Calculated minimum direct gaps for crystals that contain oxygen

For 10 crystals that contain oxygen, the minimum direct gaps were calculated with PBE in Quantum ESPRESSO, and the results are collected below. All structures had been relaxed with LDA before the properties were calculated with a different method. The mean atomic mass in the table is not a result of the calculations but follows directly from the formula.

| crystal | structure | minimum direct gap (eV) | mean atomic mass (u) |
|---|---|---|---|
| Ta2O5 | I4/mmm | 1.740 | 63.1 |
| NaLaTi2O6 | Pmm2 | 2.235 | 35.4 |
| CuBiSO | P4/nmm | 0.776 | 80.1 |
| BaTiO3 | P4mm | 2.140 | 46.6 |
| ZrTiPb2O6 | Pmm2 | 2.327 | 64.9 |
| Li7TaO6 | R3 | 4.875 | 23.3 |
| Al2O3 | R-3c | 6.415 | 20.4 |
| GaIn2BiO6 | R3 | 2.501 | 60.4 |
| HfTi2Pb3O9 | Cmmm | 2.144 | 69.3 |
| Ca2TaAlO6 | P4/mmm | 2.412 | 38.4 |

On the whole, the mean atomic mass is lower where the minimum direct gap is larger, although the rule is not strict. Not every pair fits, however. Compared with BaTiO3, ZrTiPb2O6 has the larger minimum direct gap, 2.327 eV against 2.140 eV, and still its mean atomic mass of 64.9 u is higher than the 46.6 u of BaTiO3. The same departure appears when GaIn2BiO6 is set against NaLaTi2O6, since GaIn2BiO6 has the larger minimum direct gap of the two (2.501 eV versus 2.235 eV) while its mean atomic mass is higher, at 60.4 u as opposed to 35.4 u.